Calculated work function and density of states near the Fermi level for films with (001) faces

The table covers 10 films with (001) faces. Its columns give the work function and density of states near the Fermi level, computed with PBE in PySCF 2.15.1. Before these calculations, each crystal structure had been relaxed with PBEsol.

```
crystal      crystal structure                     film  work function (eV)  DOS within 0.2 eV of the Fermi level (states/eV per atom)
La(001)                    fcc                    5.1 Å                 2.8                                                        2.3
Ti2N(001)             I4_1/amd                    4.4 Å                 3.3                                                        0.6
Ti(001)                    fcc                   18.3 Å                 3.8                                                        1.8
Ta(001)                    bcc                    6.6 Å                 3.9                                                        1.2
ZrHfAu(001)                  –  12 Å, Zr at the surface                 4.1                                                        1.1
Ag(001)                    fcc                    6.2 Å                 4.3                                                        0.3
ZrGe(001)            rock salt                   10.8 Å                 4.4                                                        0.2
HfSi2(001)                Cmcm                    9.1 Å                 4.5                                                        0.3
WSi2(001)               I4/mmm                   15.6 Å                 4.5                                                        0.4
NbPSe(001)                Immm                   18.6 Å                 5.1                                                        0.5
```

- On the whole, a crystal with a larger work function has a lower density of states near the Fermi level. This is a tendency, not a law.
- NbPSe(001) and ZrGe(001) break the pattern. With 5.1 eV against 4.4 eV, NbPSe(001) has the larger work function. Its density of states near the Fermi level of 0.5 states/eV per atom is higher than the 0.2 states/eV per atom of ZrGe(001).
- The density of states near the Fermi level ranges from 0.2 states/eV per atom for ZrGe(001) to 2.3 states/eV per atom for La(001).